### Table of density of states near the Fermi level and work function for films that contain titanium

The density of states near the Fermi level and work function shown here for 10 films that contain titanium come from PBEsol calculations run in SIESTA. Before these calculations, all structures had been relaxed with LDA.

```
crystal	crystal structure	film	DOS within 0.2 eV of the Fermi level (states/eV per atom)	work function (eV)
TiVO4(100)	Cmmm	12.8 Å	0.3	5.546
TiNbO4(100)	Cmmm	9.9 Å	0.4	4.706
TiMo(010)	Cmmm	4.6 Å	1.1	4.328
TiMoSi4(110)	F222	4.0 Å	0.6	4.162
ZrTiSi4(010)	Pmmn	3.6 Å	0.4	4.035
Ti3AgS3(0001)	P6_3/mmc	6.7 Å	1.1	3.657
Ti2CN(11-20)	R-3m	7.5 Å	0.3	3.356
Ti2CoCu(010)	P2_1/m	9.0 Å	1.0	3.198
TiSi(100)	Pnma	9.6 Å	0.5	2.692
HfTiN2(110)	P4/mmm	8.7 Å	0.4	2.166
```

In this table, the density of states near the Fermi level and the work function don't seem to be related in any clear way. At 5.546 eV, the work function of TiVO4(100) is the largest work function here. The smallest work function is that of HfTiN2(110), at 2.166 eV.